For this exercise we take 10 crystals of space group I-42m and tabulate their elastic constant C33 and volume per atom. Every value was calculated with PET-OMAD-S, using UPET.

| crystal | C33 (GPa) | volume per atom (Å³) |
|---|---|---|
| NaAg2SbS4 | 36.67 | 24.52 |
| Mg2AlAuTe4 | 55.11 | 31.32 |
| Cu2HgPbTe4 | 58.67 | 30.42 |
| ZnCu2GeTe4 | 71.66 | 26.78 |
| In4SbAsP2 | 76.34 | 28.20 |
| ZnTl2GeSe4 | 82.56 | 25.19 |
| ZnCu2GeSe4 | 87.95 | 21.38 |
| Ga4SiSn3 | 98.44 | 21.16 |
| Al4As3P | 103.78 | 22.24 |
| ZnCu2GeS4 | 109.48 | 18.17 |

The volume per atom and the elastic constant C33 broadly move in opposite directions: the crystals with a larger volume per atom are, for the most part, those with a lower elastic constant C33. Compare In4SbAsP2 with NaAg2SbS4. The volume per atom of In4SbAsP2 is larger (28.20 Å³ against 24.52 Å³), while its elastic constant C33 is higher (76.34 GPa against 36.67 GPa). If we group together the 3 crystals that contain tellurium, their volumes per atom average 29.51 Å³. The other crystals average 22.98 Å³.